Films with (001) faces that contain indium: calculated mean nearest-neighbour distance and surface energy

Calculated with PET-MAD-S 1.6 in UPET 0.3.1, the mean nearest-neighbour distance and surface energy of 9 films with (001) faces that contain indium are collected in the table below.

```
crystal         crystal structure    film  mean nearest-neighbour distance (Å)  surface energy (J/m²)
In2MoO6(001)             P4_2/mnm   4.8 Å                                1.955                   1.62
Sc2InN3(001)                 Immm  14.4 Å                                2.183                   2.87
ScInN2(001)              I4_1/amd   9.1 Å                                2.224                   1.15
YInN2(001)               I4_1/amd  11.6 Å                                2.306                   1.15
InN(001)                rock salt  13.9 Å                                2.312                   0.95
GaInS3(001)                  C2/m  14.0 Å                                2.346                   0.81
Ca3In2As4(001)               Pnnm   8.7 Å                                2.732                   0.89
InAs(001)               rock salt  14.1 Å                                2.785                   0.40
In(001)                       bcc   9.5 Å                                3.183                   0.46
```

Crystals with a larger mean nearest-neighbour distance mostly have a lower surface energy, though not in every case. One exception: Sc2InN3(001) has the larger mean nearest-neighbour distance (2.183 Å against 1.955 Å for In2MoO6(001)), yet its surface energy (2.87 J/m²) is higher than that of In2MoO6(001) (1.62 J/m²). At the top of the surface energy range sits Sc2InN3(001) with 2.87 J/m². At the bottom is InAs(001) with 0.40 J/m².